**Computed work function, density of states near the Fermi level and net spin moment per atom for films with (100) faces**

Below are the work function, density of states near the Fermi level and net spin moment per atom of 11 films with (100) faces. All values come from calculations with AM05 in SIESTA 5.4.2. Structures used here come from an earlier relaxation with PBEsol.

```
crystal         crystal structure                    film  work function (eV)  DOS within 0.2 eV of the Fermi level (states/eV per atom)  net moment per atom (μB)
CoNiRh2(100)                    –  8 Å, Ni at the surface               4.976                                                        1.6                       0.9
CoRh2Ru(100)                    –  8 Å, Ru at the surface               5.150                                                        1.6                       0.4
Fe3Ni2(100)                  C2/m                  17.0 Å               4.193                                                        1.1                       1.8
CoCu(100)                    C2/m                   4.0 Å               4.747                                                        0.9                       0.8
Nb2MnCrP2(100)             Pmn2_1                   7.0 Å               3.802                                                        0.9                       0.5
LaMnSi(100)                P4/nmm                  10.0 Å               2.432                                                        0.8                       0.6
LaFeGe3(100)                 I4mm                   4.3 Å               3.804                                                        0.8                       0.5
FeP(100)                     Pnma                  10.2 Å               4.763                                                        0.8                       0.4
RbMnTe2(100)                I-4m2                   6.5 Å               3.523                                                        0.4                       1.0
NbCrO4(100)                 I-4m2                   5.8 Å               4.393                                                        0.3                       0.5
NbMnO4(100)                 I-4m2                   7.8 Å               5.215                                                        0.2                       0.7
```

Across this set, the work function does not follow the net spin moment per atom in any clear way.